### Computed change in volume per atom, distance to the site's neighbours and density of states near the Fermi level of selected point defects in crystals that contain antimony

The change in volume per atom, distance to the site's neighbours and density of states near the Fermi level of 13 point defects in crystals that contain antimony were obtained from r2SCAN calculations performed with VASP and are collected in the table.

| crystal | crystal structure | defect | change in volume (%) | mean distance to neighbours (Å) | DOS within 0.4 eV of the Fermi level (states/eV per atom) |
|---|---|---|---|---|---|
| Pt7Sb | Fm-3m | 25% In | -0.24 | 2.82 | 1.0 |
| Mo3Sb7 | Im-3m | 3.57% Sn | 0.04 | 2.97 | 0.8 |
| Zr5Sb4 | P6_3/mcm | 10% Hf | -0.35 | 3.00 | 0.6 |
| InSb | Cmcm | 16.7% Ga | -2.31 | 3.22 | 0.4 |
| Mg6CuSb | Amm2 | 16.7% Cd | -2.51 | 3.09 | 0.3 |
| Cu2Sb | P4/nmm | Bi-doped, cell of 24 atoms | 1.08 | 2.83 | 0.3 |
| Ga5Sb3As2 | R3m | 20% Ge | 2.49 | 2.61 | 0.3 |
| Sb | R-3m | Te-doped, cell of 32 atoms | -0.35 | 3.23 | 0.2 |
| Ga3Sb2P | P3m1 | 16.7% Ge | 1.73 | 2.57 | 0.2 |
| SrAg4Sb2 | R-3m | Se-doped, cell of 28 atoms | -0.88 | 3.17 | 0.2 |
| Ga4In2Sb5As | Pm | 20% Sn | -0.60 | 2.75 | 0.1 |
| In3Sb2P | P3m1 | Pb-doped, cell of 24 atoms | 1.70 | 2.92 | 0.1 |
| CaZn2Sb2 | P-3m1 | Sn-doped, cell of 30 atoms | -0.23 | 2.66 | 0.1 |

The change in volume per atom and the distance to the site's neighbours are found to change in opposite directions in most cases. Not every pair fits. For Mo3Sb7 with 3.57% Sn the change in volume per atom is 0.04 % and the distance to the site's neighbours is 2.97 Å. For Ga4In2Sb5As with 20% Sn they are -0.60 % and 2.75 Å. The distance to the site's neighbours of Mo3Sb7 with 3.57% Sn is larger, although its change in volume per atom is larger. The extremes of the change in volume per atom are given by Ga5Sb3As2 with 20% Ge with 2.49 % at the upper end and by Mg6CuSb with 16.7% Cd with -2.51 % at the lower end. For the 3 entries that contain gallium, the change in volume per atom averages 1.21 %. The remaining entries average -0.40 %.